### Calculated density of states near the Fermi level, net spin moment per atom and work function across films that contain chromium

Below are calculated density of states near the Fermi level, net spin moment per atom and work function for 7 films that contain chromium. The calculations used PBEsol and ran in SIESTA 5.4.2. These calculations start from structures that were already relaxed with PBE.

| crystal | crystal structure | film | DOS within 0.2 eV of the Fermi level (states/eV per atom) | net moment per atom (μB) | work function (eV) |
|---|---|---|---|---|---|
| CrMoSiGe(001) | P2_1 | 4.8 Å | 0.72 | 0.37 | 4.47 |
| VCrBC(110) | – | 8 Å, Cr at the surface | 0.69 | 0.01 | 4.85 |
| Cr3Se4(001) | C2/m | 11.4 Å | 0.40 | 1.43 | 4.82 |
| CrNiTe2(010) | Imm2 | 17.1 Å | 0.70 | 0.83 | 4.48 |
| ZrTiCrN3(010) | Imm2 | 8.8 Å | 0.32 | 0.40 | 2.96 |
| Cr3Fe2B5(001) | – | 7 Å, Fe at the surface | 0.69 | 0.38 | 4.72 |
| CrSb(10-10) | NiAs type | 3.5 Å | 1.09 | 1.62 | 4.74 |

CrSb(10-10) has the largest net spin moment per atom in the table, at 1.62 μB. VCrBC(110) has the smallest, at 0.01 μB. There is no obvious pattern between the net spin moment per atom and the density of states near the Fermi level in these data.